We use VASP with r2SCAN+D3(BJ) to calculate the minimum direct gap and effective electron mass of 7 crystals that contain rubidium. The table shows the results. The crystal structures come from an earlier relaxation with PBE.

```
crystal   structure  minimum direct gap (eV)  electron mass (mₑ)
RbAg3O2       P-3m1                     1.62                1.44
RbAu3O2       P-3m1                     2.19                1.21
RbLi3O2       P-3m1                     2.38                0.53
Rb5NaSe3      P-62m                     1.50                0.31
Rb5AgSe3      P-62m                     1.30                0.30
Rb5AuSe3      P-62m                     1.02                0.30
Rb5CuSe3      P-62m                     0.68                0.29
```

As a rule, the table shows a larger effective electron mass for crystals whose minimum direct gap is larger. Compared with RbAg3O2, RbLi3O2 goes against the trend. It has a larger minimum direct gap, 2.38 eV instead of 1.62 eV, and still its effective electron mass of 0.53 mₑ is smaller than the 1.44 mₑ of RbAg3O2. The mean effective electron mass is 0.30 mₑ for the 4 crystals that contain selenium, compared with 1.06 mₑ for the rest of the table.